# Crystals of space group C2/m and their volume per atom, formation energy, density and degree of spin polarisation near the Fermi level

So far, 9 crystals of space group C2/m have been calculated with LDA in VASP, and their volume per atom, formation energy, density and degree of spin polarisation near the Fermi level are listed in the table.

| crystal | volume per atom (Å³) | formation energy (eV/atom) | density (g/cm³) | degree of spin polarisation (%) |
|---|---|---|---|---|
| EuScAl8 | 18.929 | -0.21 | 3.621 | 15.35 |
| Co3Pd4 | 12.611 | 0.08 | 11.333 | 69.61 |
| FeHgPd2O4 | 12.435 | -0.80 | 8.901 | 45.57 |
| CoNi2Pd3 | 12.380 | 0.10 | 11.079 | 70.64 |
| Ni5Pd2 | 11.365 | 0.06 | 10.568 | 68.64 |
| Cr3Fe2 | 10.560 | 0.05 | 8.418 | 14.08 |
| Fe7Ni | 10.394 | 0.03 | 8.979 | 8.93 |
| FeCoNi2 | 10.182 | 0.01 | 9.465 | 47.09 |
| MnCoNi2 | 9.907 | 0.04 | 9.690 | 17.33 |

Ranked by degree of spin polarisation near the Fermi level, CoNi2Pd3 stands at the top with 70.64 % and Fe7Ni at the bottom with 8.93 %. Looking across the table, degree of spin polarisation near the Fermi level and density tend to rise together, although the trend is not strict. The trend does not hold for EuScAl8 and Fe7Ni. Although EuScAl8 has the higher degree of spin polarisation near the Fermi level (15.35 % against 8.93 %), its density is lower: 3.621 g/cm³ against 8.979 g/cm³. Averaged over the 4 crystals that contain palladium, the degree of spin polarisation near the Fermi level is 63.62 %, compared with 20.56 % for all others.